The table lists 11 crystals of four elements together with their volume per atom and Fermi velocity, as calculated with PBE in VASP 6.6.1.

```
crystal   structure  volume per atom (Å³)  mean Fermi velocity (×10⁵ m/s)
NbAlAgRu      F-43m                16.011                            2.45
MnCoTeSe       P3m1                18.697                            2.86
TiAlRhIr       P4mm                14.479                            3.01
TiCoCuPt       Pmmm                13.231                            3.32
NiCuAgPt       Pmmm                13.982                            3.88
VPtIrRe        Pmm2                14.412                            4.25
TaSnPbC        P3m1                22.241                            4.47
TiTaSiC      P4/mmm                13.947                            4.65
NiRuSiGe       P4mm                12.871                            4.73
HfWCN        P4/mmm                11.124                            7.10
TaNbCN          R3m                11.129                            7.71
```

On the whole, the Fermi velocity goes down as the volume per atom goes up, although some crystals may not fit the trend. A case that breaks the pattern is TaSnPbC next to TiAlRhIr. Its volume per atom is larger, 22.241 Å³ compared with 14.479 Å³, and still its Fermi velocity is higher, 4.47 ×10⁵ m/s compared with 3.01 ×10⁵ m/s. None of the other crystals reaches the Fermi velocity of TaNbCN, which is 7.71 ×10⁵ m/s, and none goes below that of NbAlAgRu, which is 2.45 ×10⁵ m/s.

With PBE, volumes usually come out slightly large, so the densities here are likely a bit low. These calculations don't settle whether each crystal can be made. A few of them exist only on paper so far.